## Summary of density of states near the Fermi level, volume per atom and formation energy for crystals of four elements

Calculations with PBE, carried out in Quantum ESPRESSO, provide the density of states near the Fermi level, volume per atom and formation energy of the 11 crystals of four elements listed below. Volumes calculated with PBE tend to be slightly larger than measured ones, so the densities are slightly too low.

```
crystal	structure	DOS within 0.2 eV of the Fermi level (states/eV per atom)	volume per atom (Å³)	formation energy (eV/atom)
HfTi3MoN5	R3m	0.470	10.130	-1.397
ZrHfTi2N4	Pmmm	0.413	10.902	-1.695
Ta4VCN4	Cm	0.403	10.637	-0.968
ZrHfTi2N4	R-3m	0.386	10.799	-1.709
ZrTiNb2N4	C2/m	0.345	10.871	-1.387
Zr4AlGaC2	P-6m2	0.341	17.273	-0.753
ZrTiW2C4	C2/m	0.318	10.951	-0.462
TiNbSi2Ge2	C2	0.296	15.355	-0.445
Sr2NbAgO6	Fm-3m	0.271	13.849	-2.098
Ni3RuSi3Ge	Pm	0.260	12.968	-0.464
Ta2WCN2	Amm2	0.140	11.501	-0.741
```

Of the crystals in the table, Zr4AlGaC2 has the largest volume per atom, at 17.273 Å³, and HfTi3MoN5 has the smallest, at 10.130 Å³. The volume per atom tends to decrease as the density of states near the Fermi level increases. Crystals whose density of states near the Fermi level is higher mostly show a smaller volume per atom. This does not hold for Zr4AlGaC2 and Ta2WCN2. The density of states near the Fermi level is 0.341 states/eV per atom for Zr4AlGaC2 and 0.140 states/eV per atom for Ta2WCN2, whereas the volume per atom is 17.273 Å³ for Zr4AlGaC2 and 11.501 Å³ for Ta2WCN2, so that the volume per atom of Zr4AlGaC2 is larger. A further exception concerns ZrHfTi2N4 (Pmmm) and ZrHfTi2N4 (R-3m): ZrHfTi2N4 (Pmmm) has the higher density of states near the Fermi level (0.413 states/eV per atom against 0.386 states/eV per atom), yet its volume per atom (10.902 Å³) is larger than that of ZrHfTi2N4 (R-3m) (10.799 Å³). ZrTiNb2N4 and Zr4AlGaC2 have almost equal densities of states near the Fermi level, 0.345 states/eV per atom and 0.341 states/eV per atom. Their volumes per atom, however, are clearly different: 10.871 Å³ and 17.273 Å³.